**Mean nearest-neighbour distance and band gap for a set of films that contain gallium**

The table below lists the mean nearest-neighbour distance and band gap of 15 films that contain gallium, as calculated with PBE in VASP.

```json
[
  {"crystal": "Ti3AlGaSn(001)", "crystal structure": "–", "film": "14 Å, Sn at the surface", "mean nearest-neighbour distance (Å)": 2.764, "band gap (eV)": 0.000},
  {"crystal": "LiGaAg2(110)", "crystal structure": "Heusler", "film": "4.5 Å", "mean nearest-neighbour distance (Å)": 2.740, "band gap (eV)": 0.000},
  {"crystal": "AlGaBiSb(11-20)", "crystal structure": "–", "film": "9 Å, Bi at the surface", "mean nearest-neighbour distance (Å)": 2.712, "band gap (eV)": 0.569},
  {"crystal": "GaCu3(0001)", "crystal structure": "P6_3/mmc", "film": "4.3 Å", "mean nearest-neighbour distance (Å)": 2.617, "band gap (eV)": 0.000},
  {"crystal": "GaInSbP(11-20)", "crystal structure": "R3m", "film": "8.6 Å", "mean nearest-neighbour distance (Å)": 2.533, "band gap (eV)": 0.848},
  {"crystal": "Ga3Ni2(0001)", "crystal structure": "P-3m1", "film": "4.9 Å", "mean nearest-neighbour distance (Å)": 2.500, "band gap (eV)": 0.000},
  {"crystal": "AlGa2As2P(11-20)", "crystal structure": "P3m1", "film": "8.0 Å", "mean nearest-neighbour distance (Å)": 2.411, "band gap (eV)": 1.174},
  {"crystal": "GaInS3(10-10)", "crystal structure": "R32", "film": "7.4 Å", "mean nearest-neighbour distance (Å)": 2.380, "band gap (eV)": 1.331},
  {"crystal": "Al2GaP3(010)", "crystal structure": "Imm2", "film": "11.7 Å", "mean nearest-neighbour distance (Å)": 2.360, "band gap (eV)": 1.308},
  {"crystal": "Al2Ga3As3P2(100)", "crystal structure": "Imm2", "film": "4.0 Å", "mean nearest-neighbour distance (Å)": 2.353, "band gap (eV)": 1.885},
  {"crystal": "Ga2AsN(11-20)", "crystal structure": "R3m", "film": "3.6 Å", "mean nearest-neighbour distance (Å)": 2.012, "band gap (eV)": 1.881},
  {"crystal": "GaInN2(010)", "crystal structure": "Cm", "film": "5.1 Å", "mean nearest-neighbour distance (Å)": 1.968, "band gap (eV)": 0.565},
  {"crystal": "Ga2O3(0001)", "crystal structure": "–", "film": "9 Å, Ga at the surface", "mean nearest-neighbour distance (Å)": 1.899, "band gap (eV)": 2.606},
  {"crystal": "AlGaO3(0001)", "crystal structure": "R-3", "film": "13.4 Å", "mean nearest-neighbour distance (Å)": 1.880, "band gap (eV)": 3.531},
  {"crystal": "ScAl2GaN4(010)", "crystal structure": "Cm", "film": "4.9 Å", "mean nearest-neighbour distance (Å)": 1.873, "band gap (eV)": 1.672}
]
```

A similar band gap does not imply a similar mean nearest-neighbour distance: AlGaBiSb(11-20) and GaInN2(010), at 0.569 eV and 0.565 eV, have a mean nearest-neighbour distance of 2.712 Å and 1.968 Å respectively. A larger band gap tends to go with a smaller mean nearest-neighbour distance in this table. GaInS3(10-10) and GaInN2(010) run against this tendency. Although GaInS3(10-10) has the larger band gap (1.331 eV, compared with 0.565 eV for GaInN2(010)), its mean nearest-neighbour distance of 2.380 Å is larger than the 1.968 Å of GaInN2(010).